## Results table: density of states near the Fermi level and maximum atomic spin moment of crystals that contain chromium

Calculated with optB88-vdW in VASP 6.6.1, the density of states near the Fermi level and maximum atomic spin moment of 6 crystals that contain chromium are collected in the table below. All geometries come from an earlier relaxation with PBE. No calculation is behind the mean atomic mass. It is fixed by the formula.

```
crystal                    DOS within 0.2 eV of the Fermi level (states/eV per atom)  max. spin moment of an atom (μB)  mean atomic mass (u)
Nb3Cr3Ga2 (Pmm2)                                                               0.928                               0.3                  71.8
CrAs (NiAs type)                                                               0.618                               2.5                  63.5
CrPbO3 (cubic perovskite)                                                      0.604                               2.0                  61.4
Na2CrO2 (Immm)                                                                 0.576                               3.1                  26.0
CrSb (NiAs type)                                                               0.584                               2.8                  86.9
Ta3Cr3Ga2 (Pmm2)                                                               0.894                               0.0                 104.8
```

At the top of the density of states near the Fermi level range sits Nb3Cr3Ga2 with 0.928 states/eV per atom. At the bottom is Na2CrO2 with 0.576 states/eV per atom. As a general tendency, a larger maximum atomic spin moment goes with a lower density of states near the Fermi level in this table. Compare Nb3Cr3Ga2 with Ta3Cr3Ga2. The maximum atomic spin moment of Nb3Cr3Ga2 is larger (0.3 μB against 0.0 μB), yet its density of states near the Fermi level (0.928 states/eV per atom) is higher than that of Ta3Cr3Ga2 (0.894 states/eV per atom).